## Values of heat capacity at 300 K, linear thermal expansion coefficient at 300 K, maximum zone-centre phonon frequency without LO shift and longitudinal speed of sound for crystals of space group P4/mmm

This table covers 20 crystals of space group P4/mmm. For each crystal it gives heat capacity at 300 K, linear thermal expansion coefficient at 300 K, maximum zone-centre phonon frequency without LO shift and longitudinal speed of sound, as calculated with PET-OMAD-S in UPET 0.3.1.

| crystal | isobaric heat capacity at 300 K (J/(K·mol of atoms)) | linear thermal expansion at 300 K (×10⁻⁶/K) | max. phonon at Γ, no LO shift (cm⁻¹) | longitudinal speed of sound (km/s) |
|---|---|---|---|---|
| TiVC2 | 17.6 | 9.26 | 679.0 | 9.4 |
| TiTa3C4 | 18.2 | 5.27 | 720.2 | 6.5 |
| TiTaCN | 18.6 | 4.11 | 637.6 | 7.0 |
| HfTa3C4 | 18.6 | 5.36 | 658.2 | 5.9 |
| Hf3TiN4 | 19.6 | 7.41 | 643.6 | 6.1 |
| ZrHf3N4 | 19.7 | 5.38 | 533.4 | 6.1 |
| MgZnO2 | 20.7 | 14.10 | 504.9 | 7.6 |
| Al2CoRu | 22.1 | 8.82 | 387.8 | 6.9 |
| CaCdO2 | 22.2 | 12.13 | 395.7 | 6.0 |
| NbAlRu2 | 22.9 | 6.81 | 377.7 | 6.4 |
| Ti2AlRu | 23.1 | 11.57 | 327.6 | 5.9 |
| TaAl3 | 23.4 | 16.57 | 324.5 | 4.8 |
| NiRu | 23.7 | 9.00 | 250.9 | 6.3 |
| Ti2PtW | 23.8 | 8.77 | 265.5 | 4.7 |
| ZnPt | 24.6 | 12.27 | 201.3 | 4.2 |
| TaPd | 24.6 | 11.08 | 173.9 | 4.6 |
| NiCu2Hg | 24.7 | 15.73 | 222.2 | 4.2 |
| Hg2Pd | 24.9 | 13.13 | 176.6 | 3.0 |
| RbCu4S3 | 25.1 | 33.38 | 288.8 | 3.8 |
| Cd3SnTe4 | 25.5 | 19.86 | 127.1 | 3.3 |

The longitudinal speed of sound and the heat capacity at 300 K tend to move in opposite directions in this table. One exception is NbAlRu2. Its longitudinal speed of sound of 6.4 km/s exceeds the 5.9 km/s of HfTa3C4. Its heat capacity at 300 K, 22.9 J/(K·mol of atoms), is nevertheless higher than the 18.6 J/(K·mol of atoms) of HfTa3C4. The longitudinal speed of sound hardly separates TiTa3C4 (6.5 km/s) from NbAlRu2 (6.4 km/s). The heat capacity at 300 K does, at 18.2 J/(K·mol of atoms) against 22.9 J/(K·mol of atoms). The longitudinal speed of sound is highest for TiVC2 (9.4 km/s). It is lowest for Hg2Pd (3.0 km/s).